For this exercise we take 10 crystals that contain silver and tabulate their longitudinal speed of sound, Debye temperature and volume per atom. Every value was calculated with PET-MAD-S 1.6+D3(BJ), using UPET 0.3.1.

| crystal | longitudinal speed of sound (km/s) | elastic Debye temperature (K) | volume per atom (Å³) |
|---|---|---|---|
| AgNbO3 (Fd-3m) | 5.535 | 394.17 | 14.0 |
| VAgO3 (Fd-3m) | 5.885 | 367.35 | 11.8 |
| AlInAg2W4O16 (P2) | 4.548 | 323.33 | 11.9 |
| AlCd2AgS4 (I-42m) | 4.475 | 236.83 | 22.8 |
| Ga2CuAgSe4 (I-4) | 3.983 | 226.68 | 22.9 |
| AlAgTeSe (I2_12_12_1) | 3.671 | 189.77 | 27.0 |
| Cd2CuAg3Ge2Te8 (C2) | 3.295 | 164.25 | 30.8 |
| In2Ag2TeSe3 (C2) | 3.248 | 151.68 | 28.8 |
| In2Ag2Te3Se (C2) | 3.165 | 149.52 | 31.8 |
| CuAg3Br4 (P-43m) | 2.787 | 79.63 | 27.6 |

At one end of the range of longitudinal speeds of sound stands VAgO3, with 5.885 km/s. At the other end is CuAg3Br4, with 2.787 km/s. The Debye temperature and the longitudinal speed of sound broadly rise together: the crystals with a higher Debye temperature are, for the most part, those with a higher longitudinal speed of sound.

Compare AgNbO3 with VAgO3. The Debye temperature of AgNbO3 is higher (394.17 K against 367.35 K), while its longitudinal speed of sound is lower (5.535 km/s against 5.885 km/s). The 3 crystals that contain oxygen have a mean longitudinal speed of sound of 5.323 km/s, while the others average 3.518 km/s.